Calculated band gaps, crystals that contain bismuth

For 7 crystals that contain bismuth I ran optB88-vdW calculations in Quantum ESPRESSO. The table gives the resulting band gaps. Structural relaxation was done separately, with PBE+D3(BJ). The mean atomic mass follows from the formula alone.

| crystal | band gap (eV) | mean atomic mass (u) |
|---|---|---|
| CuBiS2 (Pnma) | 0.517 | 84.2 |
| Bi2Se3 (R-3m) | 0.151 | 131.0 |
| InBi2SbTe4S2 (Pm) | 0.384 | 122.9 |
| CuBiH4 (Cmmm) | 0.000 | 46.1 |
| InBiTe2S (Cm) | 0.206 | 122.2 |
| BiSbTe2S (R3m) | 0.173 | 123.6 |
| Bi2S3 (R-3m) | 0.531 | 102.8 |

The band gap does not track the mean atomic mass here, as far as I can see. Of all entries, Bi2S3 has the largest band gap (0.531 eV) and CuBiH4 the smallest (0.000 eV).